The table lists 8 crystals of space group Imma with their maximum atomic spin moment and volume per atom. All values come from PBE+U calculations run in VASP.

```
crystal    max. spin moment of an atom (μB)  volume per atom (Å³)
GdZn10Cd                                7.0                 16.80
RbMn2F5                                 4.7                 17.69
CdFeAg2F7                               4.4                 15.46
KZnFeF6                                 4.4                 16.03
VFeAgO4                                 3.8                 12.39
Co2CuO4                                 2.5                 10.00
ScNiAg2F7                               1.8                 14.46
InNiHgO4                                1.5                 13.31
```

In the table, RbMn2F5 has the largest volume per atom. That value is 17.69 Å³. At the other end sits Co2CuO4, with 10.00 Å³. Now compare the maximum atomic spin moment with the volume per atom. Crystals whose maximum atomic spin moment is larger mostly have a larger volume per atom too. This is a tendency, not a strict rule. Not every pair follows this. For VFeAgO4, the maximum atomic spin moment is 3.8 μB, above the 1.8 μB of ScNiAg2F7. But the volume per atom of VFeAgO4 is 12.39 Å³, which is smaller than the 14.46 Å³ of ScNiAg2F7. Look at the 3 crystals that contain oxygen. On average their volume per atom is 11.90 Å³. For the rest it is 16.09 Å³.

A word of caution. Some of these crystals exist only on paper. Calculations of this kind cannot tell whether they can be made.